## Crystals of space group P4/mmm and their computed density, Fermi velocity and density of states near the Fermi level

Here we have 7 crystals of space group P4/mmm. Their density, Fermi velocity and density of states near the Fermi level were computed with r2SCAN+D3(BJ)-ATM, using the unnamed plane-wave code.

```
crystal  density (g/cm³)  mean Fermi velocity (×10⁵ m/s)  DOS within 0.2 eV of the Fermi level (states/eV per atom)
PdPt                16.7                             3.5                                                      1.709
SrLiO2               4.0                             2.4                                                      0.844
TiAl2Ag              5.5                             4.5                                                      0.483
MgNbPt2             13.4                             6.3                                                      0.366
MgTaPt2             15.7                             6.7                                                      0.361
SrCuO2               5.8                             6.9                                                      0.173
SrAgO2               6.4                             8.4                                                      0.152
```

The density of states near the Fermi level runs from 0.152 states/eV per atom for SrAgO2 up to 1.709 states/eV per atom for PdPt. For most of these crystals, a higher Fermi velocity goes along with a lower density of states near the Fermi level. The tendency does not hold for PdPt compared with SrLiO2. Although the Fermi velocity of PdPt is higher, at 3.5 ×10⁵ m/s against 2.4 ×10⁵ m/s, its density of states near the Fermi level of 1.709 states/eV per atom is higher than the 0.844 states/eV per atom of SrLiO2.